Listed below are 10 crystals of space group Cm with their band gaps. The values were calculated in VASP at the HSEsol level. Before these calculations, all structures had been relaxed with PBE. The mean atomic mass in the table was not a result of the calculations but followed from the formula.

```json
[
  {"crystal": "Hf2TiSi3C6", "band gap (eV)": 1.9, "mean atomic mass (u)": 47},
  {"crystal": "YScAlInN4", "band gap (eV)": 2.7, "mean atomic mass (u)": 41},
  {"crystal": "Ga3SbAsP", "band gap (eV)": 0.9, "mean atomic mass (u)": 73},
  {"crystal": "Al2InAsP2", "band gap (eV)": 2.0, "mean atomic mass (u)": 51},
  {"crystal": "Al2In4P3N3", "band gap (eV)": 0.0, "mean atomic mass (u)": 54},
  {"crystal": "Y2HfTiO7", "band gap (eV)": 5.9, "mean atomic mass (u)": 47},
  {"crystal": "Al3InSb2P2", "band gap (eV)": 1.5, "mean atomic mass (u)": 63},
  {"crystal": "CsRbSnI4Br2", "band gap (eV)": 1.4, "mean atomic mass (u)": 112},
  {"crystal": "AlGaIn4As6", "band gap (eV)": 0.4, "mean atomic mass (u)": 84},
  {"crystal": "Al2GaInO6", "band gap (eV)": 4.2, "mean atomic mass (u)": 33}
]
```

Crystals with a larger band gap mostly had a lower mean atomic mass. The tendency did not hold for CsRbSnI4Br2 and Al2In4P3N3. CsRbSnI4Br2 had a band gap of 1.4 eV and a mean atomic mass of 112 u, while Al2In4P3N3 had 0.0 eV and 54 u, so the larger band gap came with the higher mean atomic mass.